Results: density, maximum zone-centre phonon frequency without LO shift and minimum optical phonon frequency of crystals of space group Pnma that contain silicon

This section reports the density, maximum zone-centre phonon frequency without LO shift and minimum optical phonon frequency of 10 crystals of space group Pnma that contain silicon. The values were calculated with VASP 6.6.1, using r2SCAN.

```
crystal  density (g/cm³)  max. phonon at Γ, no LO shift (cm⁻¹)  min. optical phonon at Γ (cm⁻¹)
CoSi                 6.4                                   468                           151.96
ZrNiSi               6.6                                   399                           142.12
RuSi                 8.0                                   427                           132.04
ZrMoSi               7.1                                   401                           131.81
ZrPdSi               7.6                                   360                           105.19
HfWSi               13.2                                   418                            99.80
IrSi                12.9                                   434                            86.64
ZrPtSi              10.6                                   382                            76.94
HfPtSi              13.9                                   398                            74.47
NbPtSi              11.5                                   425                            73.08
```

When the crystals are compared in pairs, the one with the higher minimum optical phonon frequency usually has the lower density. Compare HfWSi and ZrPtSi: the minimum optical phonon frequency is higher for HfWSi (99.80 cm⁻¹ against 76.94 cm⁻¹), whereas the density of HfWSi is higher (13.2 g/cm³ against 10.6 g/cm³). This does not follow the tendency. A steady increase of the density is observed on going down the group in ZrNiSi 6.6 g/cm³, ZrPdSi 7.6 g/cm³, ZrPtSi 10.6 g/cm³.